The Drude plasma energy and density of states near the Fermi level of some crystals with the rock-salt structure

The table gives calculated values for 7 crystals with the rock-salt structure. It shows the Drude plasma energy and density of states near the Fermi level. We used LDA in FLEUR MaX-R8.1 for all of them. The relaxation of the structures was done beforehand, with PBEsol.

| crystal | Drude plasma energy (eV) | DOS within 0.2 eV of the Fermi level (states/eV per atom) |
|---|---|---|
| HfC | 3.52 | 0.15 |
| TiC | 3.52 | 0.15 |
| ScSb | 3.00 | 0.19 |
| TaC | 8.24 | 0.31 |
| SnAs | 8.92 | 0.32 |
| ZrN | 8.91 | 0.32 |
| SnSb | 8.98 | 0.45 |

A similar Drude plasma energy does not mean a similar density of states near the Fermi level. SnAs and SnSb have 8.92 eV and 8.98 eV for Drude plasma energy. For density of states near the Fermi level they have 0.32 states/eV per atom and 0.45 states/eV per atom. There is a trend in the table. Crystals with a higher Drude plasma energy tend to have a higher density of states near the Fermi level.

HfC does not fit the trend when compared with ScSb. It has the higher Drude plasma energy of the two (3.52 eV and 3.00 eV). However, its density of states near the Fermi level is lower (0.15 states/eV per atom and 0.19 states/eV per atom). The 3 crystals that contain carbon have a mean density of states near the Fermi level of 0.20 states/eV per atom. For the rest, the mean is 0.32 states/eV per atom.